This memo covers 19 crystals that contain manganese. Their degree of spin polarisation near the Fermi level and net spin moment per atom come from LAK calculations run in VASP and are given in the table that follows. Before these calculations, all structures had been relaxed with PBEsol.

| crystal | degree of spin polarisation (%) | net moment per atom (μB) |
|---|---|---|
| LuMnCoSi2 (I-4m2) | 55.33 | 0.693 |
| MnGaRh2 (Heusler) | 54.30 | 1.119 |
| MnCo2Ni (P4/mmm) | 51.48 | 1.908 |
| MnAlFeAs (P2_1) | 7.54 | 1.119 |
| Mn2FePt3 (Pmmm) | 35.75 | 2.061 |
| Mn2AlB2 (Cmmm) | 45.48 | 0.917 |
| MnFeTe2 (P-3m1) | 79.28 | 1.257 |
| MnNi6Pt (P4/mmm) | 66.98 | 1.101 |
| MnWB8 (P2/m) | 8.78 | 0.074 |
| MnCo2Ge (Heusler) | 49.15 | 1.272 |
| LaMn2Si2 (I4/mmm) | 40.99 | 0.876 |
| MnFe2CoGe2 (P3m1) | 17.92 | 1.335 |
| Mn3Fe3Sn2 (P-6m2) | 32.19 | 2.086 |
| MnRh2Sn (Heusler) | 76.76 | 1.262 |
| NbMnSi (P-62m) | 3.42 | 0.937 |
| NbMnGe (P-62m) | 14.46 | 0.983 |
| MnCoAs4 (P2/m) | 50.57 | 0.351 |
| Mn2Co5Ni (P4/mmm) | 62.00 | 2.038 |
| MnSn2 (I4/mcm) | 21.16 | 0.883 |

Of the crystals listed, MnFeTe2 has the highest degree of spin polarisation near the Fermi level (79.28 %) and NbMnSi has the lowest degree of spin polarisation near the Fermi level (3.42 %). No clear trend links net spin moment per atom to degree of spin polarisation near the Fermi level in this set of crystals.

Compare MnAlFeAs (net spin moment per atom 1.119 μB) with MnNi6Pt (net spin moment per atom 1.101 μB). The net spin moment per atom is nearly the same, yet the degree of spin polarisation near the Fermi level is 7.54 % in one case and 66.98 % in the other. For the 3 crystals that contain nickel, the mean degree of spin polarisation near the Fermi level comes to 60.15 %. For all others it comes to 37.07 %.